## Results for crystals of space group P-3m1: density and mean nearest-neighbour distance

The table below lists the density and mean nearest-neighbour distance of 11 crystals of space group P-3m1, which we calculate with PET-MAD-S 1.6+D3(BJ) in UPET. The mean atomic mass is given by the formula and is not a calculated result.

\begin{tabular}{lrrr}
\hline
crystal & mean atomic mass (u) & density (g/cm³) & mean nearest-neighbour distance (Å) \\
\hline
WTeSe & 130.14 & 9.383 & 2.6021 \\
CdI2 & 122.07 & 5.703 & 2.9921 \\
Ca3PbI8 & 111.89 & 4.583 & 3.1406 \\
Hf5Se4S6 & 93.38 & 6.641 & 2.5745 \\
ZrSn3S8 & 58.65 & 4.243 & 2.5728 \\
Cs2GeF6 & 50.27 & 4.739 & 2.0966 \\
BaMg2F6 & 33.33 & 4.221 & 2.1158 \\
ZrP2H2O6 & 22.83 & 2.965 & 1.5239 \\
SiH & 14.55 & 1.458 & 1.4904 \\
MgH2O2 & 11.66 & 2.481 & 1.1840 \\
MgAl2H8 & 7.85 & 1.077 & 1.6292 \\
\hline
\end{tabular}

On the whole, the mean atomic mass rises with the mean nearest-neighbour distance, with some exceptions. An exception is Ca3PbI8: its mean nearest-neighbour distance of 3.1406 Å is larger than that of WTeSe (2.6021 Å), while its mean atomic mass of 111.89 u is lower than that of WTeSe (130.14 u). Ca3PbI8 has the largest mean nearest-neighbour distance in the table, 3.1406 Å, and MgH2O2 has the smallest, 1.1840 Å.